This table holds calculated values of the gap between filled and empty levels and maximum shift of a host atom for 9 tin interstitials. All calculations used r2SCAN and were run in VASP 6.6.1.

```
crystal      crystal structure                             defect  gap between filled and empty levels (eV)  max. shift of a host atom (Å)
PtSnSeS3                  Ima2  Sn interstitial, cell of 25 atoms                                       0.0                          0.093
SnSeS                       C2  Sn interstitial, cell of 25 atoms                                       0.0                          0.183
ZrTiSn2S8                 C2/m  Sn interstitial, cell of 25 atoms                                       0.0                          0.248
Cs2SnI4BrCl               I4mm  Sn interstitial, cell of 37 atoms                                       0.0                          0.369
SiGeSn2O8                   C2  Sn interstitial, cell of 25 atoms                                       1.7                          0.763
SnC                       P3m1  Sn interstitial, cell of 31 atoms                                       0.4                          0.928
Si4SnC5                     Cm  Sn interstitial, cell of 31 atoms                                       0.0                          1.152
YNbNi2Sn2                  R3m  Sn interstitial, cell of 25 atoms                                       0.0                          2.371
Si3Sn                    P-4m2  Sn interstitial, cell of 33 atoms                                       0.0                          2.473
```

We see no clear connection between the maximum shift of a host atom and the gap between filled and empty levels among these crystals. The largest maximum shift of a host atom belongs to the Sn interstitial in Si3Sn, at 2.473 Å. The smallest belongs to the Sn interstitial in PtSnSeS3, at 0.093 Å. For the 3 entries that contain sulfur, the maximum shift of a host atom averages 0.175 Å. The remaining entries average 1.343 Å.